Calculated net spin moment per atom and mean nearest-neighbour distance for films with (110) faces

The values in the following table are the net spin moment per atom and mean nearest-neighbour distance of 13 films with (110) faces. I obtained them from PBEsol calculations carried out in VASP 6.6.1.

```
crystal        crystal structure    film  net moment per atom (μB)  mean nearest-neighbour distance (Å)
Al2CoRu(110)             Heusler   4.1 Å                      0.32                                 2.50
Fe4Ni(110)                  I4/m  13.3 Å                      2.27                                 2.41
TiCrN2(110)               P4/mmm   6.2 Å                      0.68                                 2.04
Fe2NiPt(110)                Pmmm   6.4 Å                      1.69                                 2.48
MnCo2Si(110)             Heusler   7.9 Å                      1.10                                 2.35
FePt(110)                 P4/mmm  11.4 Å                      1.64                                 2.62
FeCo2Pt(110)                Pmmm   4.2 Å                      1.67                                 2.43
ScTaFeRu(110)               P4mm   8.7 Å                      0.11                                 2.55
FeCoNi(110)                 I4mm   6.9 Å                      1.69                                 2.40
FeNi(110)                 P4/mmm   6.9 Å                      1.66                                 2.40
MnAlCdCu(110)               P4mm   8.0 Å                      0.74                                 2.56
NiCu(110)              CsCl type   7.9 Å                      0.14                                 2.41
CoNiPd2(110)                Pmm2   8.5 Å                      0.83                                 2.47
```

I find the largest mean nearest-neighbour distance for FePt(110) and the smallest for TiCrN2(110), at 2.62 Å and 2.04 Å respectively. Between mean nearest-neighbour distance and net spin moment per atom there is no evident link in these data. Compare Al2CoRu(110) and Fe2NiPt(110): similar mean nearest-neighbour distance, 2.50 Å and 2.48 Å, but distinctly different net spin moment per atom, 0.32 μB and 1.69 μB.